For 13 crystals that contain oxygen, the band gaps given here were computed with rSCAN, using VASP. The geometries are taken from an earlier relaxation carried out with PBEsol. Unlike the other columns, the mean atomic mass comes from the formula alone and not from the calculations.

<table>
<tr><th>crystal</th><th>structure</th><th>band gap (eV)</th><th>mean atomic mass (u)</th></tr>
<tr><td>Ti3AlO6</td><td>R3</td><td>0.000</td><td>27</td></tr>
<tr><td>MnCr2O4</td><td>spinel</td><td>1.858</td><td>32</td></tr>
<tr><td>ZrTiO4</td><td>P2_1/m</td><td>3.481</td><td>34</td></tr>
<tr><td>ZrO2</td><td>I4_1/amd</td><td>4.505</td><td>41</td></tr>
<tr><td>NbRuO4</td><td>Cmmm</td><td>0.000</td><td>43</td></tr>
<tr><td>TcO2</td><td>P4_2/mnm</td><td>0.000</td><td>43</td></tr>
<tr><td>ReMoO6</td><td>P42_12</td><td>0.000</td><td>47</td></tr>
<tr><td>Ba2TiSnO6</td><td>Fm-3m</td><td>3.364</td><td>54</td></tr>
<tr><td>Zn2SeO</td><td>P-4m2</td><td>0.243</td><td>56</td></tr>
<tr><td>La2ScBiO6</td><td>Fm-3m</td><td>0.203</td><td>63</td></tr>
<tr><td>Ba2La2MnO6</td><td>I4/mmm</td><td>0.000</td><td>64</td></tr>
<tr><td>TaFePb2O6</td><td>Pmma</td><td>0.257</td><td>75</td></tr>
<tr><td>ZrHfPb2O6</td><td>P4/mmm</td><td>2.882</td><td>78</td></tr>
</table>

Taking only the 3 crystals that contain zirconium, the band gap averages 3.623 eV, whereas the others average 0.593 eV. The mean atomic mass and the band gap show no clear relation in this table.